Survey of crystals of space group P3m1 with respect to elastic constant C33, elastic constant C13 and minimum optical phonon frequency

For 7 crystals of space group P3m1, the elastic constant C33, elastic constant C13 and minimum optical phonon frequency were calculated with PET-OMat-S using UPET. The results are collected in the following table.

| crystal | C33 (GPa) | C13 (GPa) | min. optical phonon at Γ (cm⁻¹) |
|---|---|---|---|
| TiVCrN3 | 361 | 174.16 | 97.71 |
| NiPtRh2 | 355 | 153.80 | 65.50 |
| TaWSi2C4 | 442 | 120.17 | 72.04 |
| Co3Ni5Si2Ge2 | 318 | 103.51 | 66.80 |
| CoAuSn2 | 161 | 73.21 | 39.32 |
| TiGeSnC | 188 | 65.21 | 60.20 |
| Mg6TeSeS4 | 81 | 31.61 | 29.54 |

Crystals with a higher minimum optical phonon frequency tend to have a higher elastic constant C33 as well, although the relation is not strict. Not every pair follows the trend, however. TiVCrN3 has a higher minimum optical phonon frequency than TaWSi2C4, with 97.71 cm⁻¹ compared with 72.04 cm⁻¹, but its elastic constant C33 of 361 GPa is lower than the 442 GPa of TaWSi2C4.